**The maximum shift of a host atom and outward shift of the neighbours of point defects in crystals that contain indium as calculated**

I used the unnamed code with PBEsol to calculate the maximum shift of a host atom and outward shift of the neighbours of 9 point defects in crystals that contain indium. The table collects the results.

```
crystal     crystal structure                                              defect  max. shift of a host atom (Å)  mean outward shift of neighbours (Å)
AlIn5N6                  P3m1          In vacancy (site 1 of 5), cell of 35 atoms                          0.257                                 0.190
YInN2                  P4/mmm                  Y-on-In antisite, cell of 32 atoms                          0.043                                 0.005
In2AsP                    R3m  As-on-In antisite (next to 4 As), cell of 32 atoms                          0.025                                -0.020
LaInO                  P4/nmm                 In-on-La antisite, cell of 24 atoms                          0.478                                -0.033
InN                  wurtzite                         N vacancy, cell of 35 atoms                          0.063                                -0.052
GaInP2                   P3m1                  P-on-In antisite, cell of 36 atoms                          0.237                                -0.108
Ga2In3As5                 R3m          Ga vacancy (site 2 of 2), cell of 39 atoms                          0.835                                -0.306
AlIn5Sb2P4               P3m1           P vacancy (site 1 of 4), cell of 35 atoms                          1.543                                -0.429
AlIn5Sb6                 Pmm2          In vacancy (site 2 of 3), cell of 23 atoms                          0.532                                -0.442
```

Of the crystals listed, the P vacancy in AlIn5Sb2P4 has the largest maximum shift of a host atom (1.543 Å) and the As-on-In antisite in In2AsP the smallest maximum shift of a host atom (0.025 Å). I find that a larger maximum shift of a host atom usually goes with a smaller outward shift of the neighbours here. The tendency does not hold for the In vacancy in AlIn5N6 and the As-on-In antisite in In2AsP. The maximum shift of a host atom of the In vacancy in AlIn5N6 is larger (0.257 Å against 0.025 Å), but its outward shift of the neighbours (0.190 Å) is larger than that of the As-on-In antisite in In2AsP (-0.020 Å). Averaged over the 3 crystals that contain aluminium, the maximum shift of a host atom is 0.777 Å. For the rest it is 0.280 Å.